### Computed density of states near the Fermi level and density of selected crystals that contain titanium

The table lists the density of states near the Fermi level and density of 9 crystals that contain titanium, calculated with rVV10 in VASP.

| crystal | structure | DOS within 0.2 eV of the Fermi level (states/eV per atom) | density (g/cm³) |
|---|---|---|---|
| TiCu2Au | F-43m | 0.882 | 10.310 |
| Ti2TaNbN4 | Pmm2 | 0.424 | 8.473 |
| Ti3Te5Se | R3 | 0.532 | 5.819 |
| Ti2MoSe2S4 | P3m1 | 0.345 | 4.395 |
| Ti4AlSiC2 | P-6m2 | 0.408 | 4.133 |
| Ti2VSe2S4 | P3m1 | 0.324 | 3.991 |
| TiAl2 | Cmcm | 0.745 | 3.486 |
| TiAl2 | Immm | 0.987 | 3.457 |
| TiClO | Pmmn | 0.574 | 3.355 |

The density shows no systematic dependence on the density of states near the Fermi level among these crystals. With 10.310 g/cm³, TiCu2Au shows the highest density of the crystals listed, whereas TiClO shows the lowest density, 3.355 g/cm³.